# Results for crystals of space group I4/mmm: Debye temperature and longitudinal speed of sound

For 10 crystals of space group I4/mmm, the Debye temperature and longitudinal speed of sound were calculated with PBEsol in VASP and are given below.

\begin{tabular}{lrr}
\hline
crystal & elastic Debye temperature (K) & longitudinal speed of sound (km/s) \\
\hline
NbAl3 & 642.33 & 7.8 \\
Ta2Mo3 & 373.55 & 5.5 \\
Al2Cu & 304.09 & 5.4 \\
Cd3PbSe2S2 & 249.92 & 4.0 \\
BaCu2Se2 & 232.22 & 3.8 \\
CdPb3Se2S2 & 217.90 & 3.6 \\
BaAg2Se2 & 204.97 & 3.5 \\
Pb4TeSe2S & 201.45 & 3.3 \\
BaAu2Se2 & 152.25 & 3.0 \\
Cs2Cd2I5Br & 141.18 & 2.7 \\
\hline
\end{tabular}

- The longitudinal speed of sound ranges from 2.7 km/s for Cs2Cd2I5Br to 7.8 km/s for NbAl3.
- Sorting by longitudinal speed of sound gives the same order as sorting by Debye temperature, for every crystal in the table.
- In the series BaCu2Se2 3.8 km/s, BaAg2Se2 3.5 km/s, BaAu2Se2 3.0 km/s, one element moves down its group, and the longitudinal speed of sound falls at each step.
- The mean longitudinal speed of sound is 3.5 km/s for the 6 crystals that contain selenium and 5.3 km/s for all others.